### Table of distance to the site's neighbours and change in volume per atom for point defects in crystals that contain selenium

The distance to the site's neighbours and change in volume per atom in this table come from rev-vdW-DF2 calculations in VASP and cover 9 point defects in crystals that contain selenium.

| crystal | crystal structure | defect | mean distance to neighbours (Å) | change in volume (%) |
|---|---|---|---|---|
| GaIn3Se4 | P3m1 | 6.25% I | 2.9790 | 1.76 |
| WMoTeSe3 | P3m1 | 16.7% I | 2.8564 | 2.95 |
| W2TeSe3 | P3m1 | 16.7% Sb | 2.8057 | -0.45 |
| PtSn2SeS5 | P3m1 | 12.5% Sb | 2.6969 | 0.68 |
| CrWSe4 | P-6m2 | Br-doped, cell of 24 atoms | 2.6135 | -0.64 |
| SnSe2 | CdI2 type | Ti-doped, cell of 27 atoms | 2.6120 | -1.63 |
| W2Te3Se | P3m1 | 8.33% Cl | 2.4994 | -1.56 |
| Ga2TeSe | P-6m2 | As-doped, cell of 32 atoms | 2.4311 | -2.26 |
| PtSe2 | CdI2 type | 16.7% P | 2.3975 | -3.71 |

As a rule, the larger the change in volume per atom, the larger the distance to the site's neighbours, although the trend is not strict. One exception is WMoTeSe3 with 16.7% I: its change in volume per atom is larger than that of GaIn3Se4 with 6.25% I (2.95 % against 1.76 %), yet its distance to the site's neighbours is smaller (2.8564 Å against 2.9790 Å). Of all entries, WMoTeSe3 with 16.7% I has the largest change in volume per atom, at 2.95 %, and PtSe2 with 16.7% P has the smallest, at -3.71 %.